Table of energy above the bulk, mean nearest-neighbour distance and net spin moment per atom for sheets that contain sulfur

The table below lists energy above the bulk, mean nearest-neighbour distance and net spin moment per atom for 10 sheets that contain sulfur. All values were calculated at the rVV10 level with the unnamed code.

| crystal | form | energy above the bulk (J/m²) | mean nearest-neighbour distance (Å) | net moment per atom (μB) |
|---|---|---|---|---|
| VPtSnS6 | single layer | 0.413 | 2.422 | 0.11 |
| NiPS4 | single layer | 0.382 | 2.105 | 0.17 |
| CrSBr | single layer | 0.313 | 2.451 | 1.00 |
| PtMoSeS3 | 3 layers | 0.445 | 2.427 | 0.00 |
| CrCoS2Br2 | single layer | 0.340 | 2.379 | 0.50 |
| Fe2P2Se3S3 | single layer | 0.354 | 2.205 | 0.77 |
| MnPS3 | single layer | 0.327 | 2.173 | 1.00 |
| VSnS4 | single layer | 0.406 | 2.444 | 0.13 |
| CoC2S2N2 | single layer | 0.305 | 1.410 | 0.14 |
| CrGa2S4 | single layer | 0.376 | 2.329 | 0.30 |

A mean net spin moment per atom of 0.65 μB is found for the 3 crystals that contain phosphorus, and one of 0.31 μB for the rest. In general, the net spin moment per atom is smaller where the energy above the bulk is higher. The relation is a tendency, not a rule. Fe2P2Se3S3 and CoC2S2N2 do not follow this tendency. Fe2P2Se3S3 has the higher energy above the bulk (0.354 J/m² against 0.305 J/m²), but its net spin moment per atom (0.77 μB) is larger than that of CoC2S2N2 (0.14 μB).